The table lists maximum atomic spin moments for 9 crystals of space group C2/m, calculated with r2SCAN in VASP 6.6.1. Structural relaxation was carried out in advance with PBE+U, and the values were calculated for those structures. The mean atomic mass depends only on the formula of a crystal and is therefore not part of the calculated results.

| crystal | max. spin moment of an atom (μB) | mean atomic mass (u) |
|---|---|---|
| Cd4CoO5 | 2.7 | 59 |
| RbLaNiO3 | 0.0 | 55 |
| Hf2CoAgF11 | 2.8 | 49 |
| VMn3Ni2O8 | 4.5 | 33 |
| SrV4Fe3O12 | 3.7 | 33 |
| Ca2NiAs2O8 | 1.7 | 32 |
| V4Cu2O11 | 0.0 | 30 |
| MgV4Ni3O12 | 1.6 | 30 |
| Li3Fe3SbO8 | 4.0 | 29 |

Within this set, there is no evident tendency linking mean atomic mass with maximum atomic spin moment.